## The formation energy and density of crystals of space group P-62m

The table below gives the formation energy and density of 13 crystals of space group P-62m, calculated with r2SCAN in VASP 6.6.1. The mean atomic mass requires no calculation, being determined by the formula.

| crystal | formation energy (eV/atom) | density (g/cm³) | mean atomic mass (u) |
|---|---|---|---|
| K5NaSe3 | -1.117 | 2.3 | 51 |
| Mg4AsBr5 | -1.446 | 3.3 | 57 |
| Sc6FeTe2 | -0.636 | 4.9 | 65 |
| Ba3Sr2CaO6 | -2.844 | 5.5 | 60 |
| YAlPd | -0.918 | 6.2 | 74 |
| Ti3Co3Si2Sn | -0.554 | 6.6 | 55 |
| La2Zn6Ge3 | -0.515 | 7.0 | 81 |
| LuAgSi | -0.597 | 9.1 | 104 |
| Pd2As | -0.368 | 10.2 | 96 |
| Zr3Ta3NiGe2 | -0.350 | 10.5 | 113 |
| Hf3Cu4Ge2 | -0.472 | 11.2 | 104 |
| Hf5Cd | 0.043 | 12.7 | 167 |
| Hf3WMo2N6 | -0.997 | 12.8 | 83 |

Where the mean atomic mass is higher, the density is generally higher too. Sc6FeTe2 is an exception: its mean atomic mass is higher than that of Ti3Co3Si2Sn (65 u against 55 u), yet its density is lower (4.9 g/cm³ against 6.6 g/cm³). With a volume per atom of 21.714 Å³ against 13.950 Å³ for Ti3Co3Si2Sn, Sc6FeTe2 ends up the less dense of the pair despite its heavier atoms. Because density is mean atomic mass divided by volume per atom, the extra room accounts for this entirely. Averaged over the 3 crystals that contain hafnium, the density is 12.2 g/cm³. For the others the mean is 6.6 g/cm³. The highest density in the table belongs to Hf3WMo2N6, at 12.8 g/cm³, and the lowest to K5NaSe3, at 2.3 g/cm³.